For 19 crystals that contain zirconium, the mean nearest-neighbour distance and density were calculated with PET-OMat-S in UPET. The values are given below. Unlike the other columns, the mean atomic mass is fixed by the formula.

```
crystal             mean atomic mass (u)  mean nearest-neighbour distance (Å)  density (g/cm³)
ZrCrF6 (Fm-3m)                        32                               2.0399            2.987
ZrTiNb2B8 (Cmmm)                      34                               1.9994            6.061
ZrSi2GeSn2N8 (Pm)                     41                               1.8562            4.795
ZrHfTi4N6 (P3m1)                      45                               2.1673            7.248
Ba3ZrTi2O9 (Pmm2)                     50                               2.1359            5.835
ZrHf2TiO8 (P-4m2)                     52                               2.0258            7.805
ZrNbCN (R3m)                          53                               2.2624            7.348
ZrNb5CN5 (P3m1)                       53                               2.2227            7.882
ZrNb7N8 (P2/m)                        53                               2.1966            7.901
ZrNbSiB (R3m)                         56                               2.4271            5.888
BaEuZr2O6 (P4/mmm)                    57                               2.2718            6.360
Zr3HfN4 (C2/m)                        64                               2.2592            8.775
ZrHfS4 (P2_1/c)                       66                               2.5170            4.886
ZrTiInC (P-6m2)                       66                               2.4332            6.526
ZrHfN2 (I4_1/amd)                     74                               2.2533           10.391
ZrTaCoSi2 (I-4m2)                     77                               2.4999            8.142
Zr3RuW2Si3 (Amm2)                     92                               2.6038            9.203
Zr6FeTe2 (P-62m)                      95                               2.8161            7.438
ZrInCoAu (P4mm)                      115                               2.7943           10.488
```

- The largest mean nearest-neighbour distance in the table is found for Zr6FeTe2 (2.8161 Å), the smallest for ZrSi2GeSn2N8 (1.8562 Å).
- Where the mean nearest-neighbour distance is larger, the mean atomic mass is mostly higher too.
- ZrNbSiB and ZrHfN2 run against this. ZrNbSiB has the larger mean nearest-neighbour distance (2.4271 Å against 2.2533 Å), but its mean atomic mass, 56 u, is lower than the 74 u of ZrHfN2.